Crystals of space group I4mm that contain oxygen: density, formation energy and lattice parameter a

For 11 crystals of space group I4mm that contain oxygen, density, formation energy and lattice parameter a were calculated with SevenNet-0+D3(BJ), using SevenNet. The results are collected below. Mean atomic masses are taken from the formulas, not from the calculations.

| crystal | density (g/cm³) | mean atomic mass (u) | formation energy (eV/atom) | a (Å) |
|---|---|---|---|---|
| ZrGePb2O6 | 8.68 | 67.42 | -2.029 | 5.666 |
| CdSnO2 | 6.09 | 65.78 | -1.189 | 3.881 |
| LaScPbO4 | 7.28 | 65.01 | -2.870 | 3.945 |
| NbAlPb2O6 | 8.51 | 63.03 | -2.190 | 5.578 |
| BaLaScO4 | 5.95 | 55.03 | -3.361 | 4.082 |
| ZnSnO2 | 5.60 | 54.02 | -1.294 | 3.821 |
| BaTi2PbO6 | 6.85 | 53.63 | -2.815 | 5.572 |
| Ca4SbAsO | 3.76 | 53.28 | -1.766 | 4.581 |
| SrLaScO4 | 5.46 | 47.93 | -3.404 | 4.030 |
| MgSnO2 | 4.25 | 43.75 | -1.843 | 3.837 |
| BaSrTi2O6 | 5.51 | 41.67 | -3.242 | 5.591 |

In general, the density increases with the mean atomic mass, though not in every case. The trend does not always hold. Ca4SbAsO has a higher mean atomic mass than BaSrTi2O6 (53.28 u against 41.67 u), yet its density is lower: 3.76 g/cm³ compared with 5.51 g/cm³. Although the atoms of Ca4SbAsO are heavier than those of BaSrTi2O6, Ca4SbAsO is less dense. The reason is its larger volume per atom, 23.54 Å³ compared with 12.56 Å³. Density is mean atomic mass divided by volume per atom, so the extra volume outweighs the extra mass. BaTi2PbO6 and Ca4SbAsO nearly match in mean atomic mass (53.63 u and 53.28 u), whereas their densities stand clearly apart at 6.85 g/cm³ and 3.76 g/cm³.